Mean nearest-neighbour distance, surface energy and work function of films with (11-20) faces

The table below lists mean nearest-neighbour distance, surface energy and work function for 11 films with (11-20) faces, all calculated with PBEsol in the unnamed code.

| crystal | crystal structure | film | mean nearest-neighbour distance (Å) | surface energy (J/m²) | work function (eV) |
|---|---|---|---|---|---|
| ZnBe6Ni(11-20) | R-3m | 3.7 Å | 2.1695 | 1.83 | 4.976 |
| PdTe(11-20) | NiAs type | 8.3 Å | 2.6765 | 0.62 | 4.777 |
| Al6NiCuPt2(11-20) | P3m1 | 4.1 Å | 2.4814 | 1.60 | 4.691 |
| Si2Ge3C(11-20) | P3m1 | 7.4 Å | 2.1662 | 0.95 | 4.638 |
| HfCu2P2(11-20) | P-3m1 | 9.4 Å | 2.3279 | 1.39 | 4.450 |
| TaGe2(11-20) | P6_222 | 9.1 Å | 2.6106 | 1.69 | 4.198 |
| VMoN2(11-20) | P-6m2 | 4.2 Å | 1.9849 | 3.03 | 4.051 |
| ThCd2(11-20) | P6/mmm | 5.0 Å | 3.1760 | 1.06 | 3.996 |
| HfTiNbN3(11-20) | P3m1 | 7.7 Å | 2.0574 | 2.80 | 3.402 |
| Hf2Ti2C3N(11-20) | R-3m | 6.3 Å | 2.0489 | 3.42 | 3.388 |
| ZrTiC2(11-20) | R-3m | 6.4 Å | 2.0568 | 3.43 | 3.354 |

The work function runs from 3.354 eV for ZrTiC2(11-20) up to 4.976 eV for ZnBe6Ni(11-20). On the whole, crystals with a larger work function have a lower surface energy, though not every pair follows this. ZnBe6Ni(11-20) and ThCd2(11-20) don't fit this. The work function of ZnBe6Ni(11-20) is larger (4.976 eV vs. 3.996 eV), but its surface energy of 1.83 J/m² is higher than the 1.06 J/m² of ThCd2(11-20). The 3 crystals that contain titanium have a mean work function of 3.381 eV. For the others the mean is 4.472 eV. For VMoN2(11-20) and ThCd2(11-20) the work function is close, 4.051 eV against 3.996 eV. The surface energy is not: 3.03 J/m² against 1.06 J/m².